This table holds calculated change in volume per atom and density of states near the Fermi level for 10 point defects in crystals that contain silicon. The method is HSE06, the unnamed program.

| crystal | crystal structure | defect | change in volume (%) | DOS within 0.4 eV of the Fermi level (states/eV per atom) |
|---|---|---|---|---|
| Hf3Si2 | P4/mbm | As-doped, cell of 30 atoms | 0.111 | 0.486 |
| BaSi2 | CdI2 type | 11.1% Ta | -4.438 | 0.304 |
| WSi2 | I4/mmm | Fe-doped, cell of 27 atoms | -0.603 | 0.073 |
| Nb2Si3C5 | P3m1 | Ge-doped, cell of 40 atoms | 2.640 | 0.262 |
| CoSi2 | fluorite | Mg-doped, cell of 24 atoms | 2.212 | 0.299 |
| Hf5Si3 | P6_3/mcm | Sb-doped, cell of 32 atoms | 1.478 | 0.383 |
| TiSi2 | Fddd | Mg-doped, cell of 36 atoms | 1.121 | 0.293 |
| Si4GeC2 | R3m | Sn-doped, cell of 42 atoms | 1.063 | 0.152 |
| NiSi | P2_13 | 25% Sn | 12.400 | 0.290 |
| Co3Si | P6_3/mmc | Ge-doped, cell of 24 atoms | 0.979 | 0.498 |

The largest change in volume per atom in the table belongs to NiSi with 25% Sn, 12.400 %, the smallest to BaSi2 with 11.1% Ta, -4.438 %. Here the density of states near the Fermi level says little about the change in volume per atom. The density of states near the Fermi level hardly differs between Mg-doped TiSi2 (0.293 states/eV per atom) and NiSi with 25% Sn (0.290 states/eV per atom), while the change in volume per atom does (1.121 % against 12.400 %).